Density of states near the Fermi level, lattice parameter a and formation energy of crystals of space group P4mm that contain phosphorus

Using PBE as implemented in GPAW, we obtain the density of states near the Fermi level, lattice parameter a and formation energy of 7 crystals of space group P4mm that contain phosphorus, shown in the table. The calculations do not produce the mean atomic mass, which follows from the chemical formula.

\begin{tabular}{lrrrr}
\hline
crystal & mean atomic mass (u) & DOS within 0.2 eV of the Fermi level (states/eV per atom) & a (Å) & formation energy (eV/atom) \\
\hline
BaPd2AsP & 91 & 0.3 & 4.351 & -0.7795 \\
SrPd2AsP & 81 & 0.3 & 4.274 & -0.7731 \\
LaB5P & 32 & 0.3 & 4.203 & -0.1681 \\
Zn2CdAsP & 70 & 0.2 & 4.003 & -0.0174 \\
Zn2GeSbP & 71 & 0.3 & 3.972 & 0.1850 \\
Na2Re2AsP & 87 & 0.5 & 3.967 & -0.1332 \\
Cu2PbAsP & 88 & 0.4 & 3.800 & 0.0724 \\
\hline
\end{tabular}

A larger lattice parameter a largely goes together with a lower formation energy, though not for every pair of crystals. Zn2CdAsP departs from this trend: its lattice parameter a is larger than that of Na2Re2AsP (4.003 Å against 3.967 Å), yet its formation energy is higher (−0.0174 eV/atom against −0.1332 eV/atom). BaPd2AsP has the largest lattice parameter a in the table (4.351 Å), and Cu2PbAsP has the smallest lattice parameter a (3.800 Å).